Table of mean nearest-neighbour distance, density and formation energy for crystals that contain arsenic

Values of mean nearest-neighbour distance, density and formation energy for 10 crystals that contain arsenic follow. They were calculated with PBE in GPAW. Mean atomic masses follow from the formulas, not from the calculations.

| crystal | mean nearest-neighbour distance (Å) | mean atomic mass (u) | density (g/cm³) | formation energy (eV/atom) |
|---|---|---|---|---|
| Al4SbAs3 (Amm2) | 2.51 | 57 | 3.752 | −0.3790 |
| GaIn5As6 (Cm) | 2.60 | 91 | 5.318 | −0.2612 |
| Ga2InBiAs2 (P3m1) | 2.61 | 102 | 5.886 | −0.1182 |
| MgRuAs2 (R3m) | 2.42 | 69 | 4.810 | 0.0631 |
| In2SbAs (R3m) | 2.72 | 107 | 5.411 | −0.1696 |
| Cs2CuAsBr6 (Fm-3m) | 2.93 | 88 | 4.615 | −1.0581 |
| Ca2CuAsO4 (P4/mmm) | 2.14 | 35 | 4.529 | −1.6993 |
| AlGa2SbAs2 (P1) | 2.52 | 73 | 4.703 | −0.2988 |
| ZrHfAs2P2 (Pm) | 2.65 | 80 | 7.429 | −0.8814 |
| AlGa2As2P (P1) | 2.44 | 58 | 4.196 | −0.4119 |

Of all entries, Cs2CuAsBr6 has the largest mean nearest-neighbour distance and Ca2CuAsO4 the smallest mean nearest-neighbour distance, at 2.93 Å and 2.14 Å. On the whole, the mean nearest-neighbour distance is larger where the mean atomic mass is higher. The trend does not hold for GaIn5As6 and ZrHfAs2P2. GaIn5As6 has the higher mean atomic mass, 91 u against 80 u, but its mean nearest-neighbour distance is smaller, 2.60 Å against 2.65 Å.

Measured volumes are usually slightly smaller than those from PBE, so measured densities are slightly higher.